## Crystals of space group C2, with band gaps

We calculated the band gaps of 8 crystals of space group C2 with PBE, using CP2K. The table collects the results. Before these calculations, the structures had been relaxed with PBEsol. The mean atomic mass is read off the formula. It is not an output of the calculations.

| crystal | band gap (eV) | mean atomic mass (u) |
|---|---|---|
| Al3InCd2Se8 | 1.7 | 75 |
| Al3InHg2Se8 | 1.3 | 88 |
| Ga3In2N5 | 0.7 | 51 |
| Si4Sn | 0.6 | 46 |
| CuAuSn6Bi2 | 0.0 | 139 |
| Ga2NiSe2S2 | 0.0 | 60 |
| LiAl4Cu3O8 | 1.2 | 27 |
| Nb4P4Se3S | 0.0 | 64 |

No clear link between the band gap and the mean atomic mass shows up in these rows. If we group by whether the crystals contain aluminium, the 3 that do average 1.4 eV in band gap, and the others 0.3 eV.